Calculated electron affinity, band gap, ionisation energy and surface energy for films with (101) faces

For 10 films with (101) faces, electron affinity, band gap, ionisation energy and surface energy were calculated with PBEsol using VASP 6.6.1. The results are listed below.

| crystal | crystal structure | film | electron affinity (eV) | band gap (eV) | ionisation energy (eV) | surface energy (J/m²) |
|---|---|---|---|---|---|---|
| BaSrCl4(101) | P4/mmm | 16.3 Å | 2.01 | 5.097 | 7.11 | 0.2 |
| TlS(101) | I4/mcm | 10.2 Å | 3.82 | 1.023 | 4.84 | 0.3 |
| Sc2BiBrO4(101) | P4/mmm | 7.2 Å | 2.61 | 2.849 | 5.46 | 0.5 |
| Bi2TeO2(101) | I4/mmm | 11.3 Å | 3.38 | 0.567 | 3.95 | 0.5 |
| BaZn2As2(101) | I4/mmm | 7.8 Å | 3.88 | 0.609 | 4.49 | 0.6 |
| LaSbTe(101) | P4/nmm | 7.9 Å | 4.72 | 0.245 | 4.96 | 0.7 |
| BaZn2P2(101) | I4/mmm | 11.4 Å | 4.18 | 0.405 | 4.58 | 0.7 |
| LaZnPO(101) | P4/nmm | 3.6 Å | 2.18 | 1.795 | 3.97 | 0.8 |
| SnO2(101) | rutile | 5.3 Å | 6.44 | 0.950 | 7.39 | 1.5 |
| SiO2(101) | rutile | 9.0 Å | 3.26 | 3.794 | 7.05 | 2.2 |

At the top of the electron affinity range is SnO2(101) with 6.44 eV. At the bottom is BaSrCl4(101) with 2.01 eV. Electron affinity generally runs against band gap: crystals whose band gap is larger mostly have a smaller electron affinity. The tendency does not hold for SnO2(101) and Bi2TeO2(101). With band gap values of 0.950 eV and 0.567 eV, the electron affinity of SnO2(101) is larger: 6.44 eV against 3.38 eV.